Calculations with PBEsol, performed in VASP, provide the minimum optical phonon frequency and formation energy of 11 crystals that contain scandium, which are shown in the table.

```
crystal,structure,min. optical phonon at Γ (cm⁻¹),formation energy (eV/atom)
Ba2ScSbO6,P4/mmm,94,-2.74
Sc2AlN3,I-4m2,173,-1.57
YScAl2N4,C2/m,188,-1.53
YScAl2N4,P4mm,-197,-1.48
ScAl3N4,P-43m,268,-1.47
Sc2GaInN4,Pmmm,-51,-0.98
ScInN2,Cmmm,115,-0.93
Y2ScBN4,P2/m,-650,-0.91
ScVAlAs,Pmn2_1,100,-0.48
ScZnSb,half-Heusler,127,-0.21
Sc2CuSn,F-43m,53,-0.05
```

In this set, Sc2CuSn stands at the top in formation energy, with -0.05 eV/atom, and Ba2ScSbO6 at the bottom, with -2.74 eV/atom. For the crystals listed, the minimum optical phonon frequency and the formation energy appear to vary independently of each other. In the table of phonon frequencies, a negative value stands for an imaginary frequency. An imaginary frequency means that the structure is not stable in this form.